Calculated band gap, formation energy, volume per atom and density of crystals that contain yttrium

The following table gives calculated band gap, formation energy, volume per atom and density for 9 crystals that contain yttrium. The calculations used PBEsol as implemented in VASP 6.6.1.

| crystal | band gap (eV) | formation energy (eV/atom) | volume per atom (Å³) | density (g/cm³) |
|---|---|---|---|---|
| YSc2GaN4 (I-4m2) | 0.5 | -1.43 | 11.744 | 5.383 |
| K2YCuI6 (Fm-3m) | 1.8 | -1.27 | 38.382 | 4.292 |
| YSc3Pt4Sb4 (P-43m) | 0.6 | -1.19 | 21.533 | 9.583 |
| Y5Ga2N7 (R3m) | 0.8 | -1.16 | 16.032 | 5.046 |
| YIn2N3 (P-3m1) | 0.9 | -0.55 | 13.125 | 7.603 |
| YNi4B (P6/mmm) | 0.0 | -0.51 | 11.974 | 7.731 |
| YMo4N5 (P4/mmm) | 0.0 | -0.22 | 17.557 | 5.133 |
| YNbFe4 (F-43m) | 0.0 | -0.06 | 13.864 | 8.089 |
| Lu3YZr4Hf8 (P-6m2) | 0.0 | 0.05 | 23.035 | 10.843 |

As the band gap increases, the formation energy tends to decrease. One departure from the trend concerns YIn2N3 and YSc2GaN4. The band gap is 0.9 eV for YIn2N3 and 0.5 eV for YSc2GaN4, while the formation energy is -0.55 eV/atom and -1.43 eV/atom respectively, so the formation energy of YIn2N3 is higher.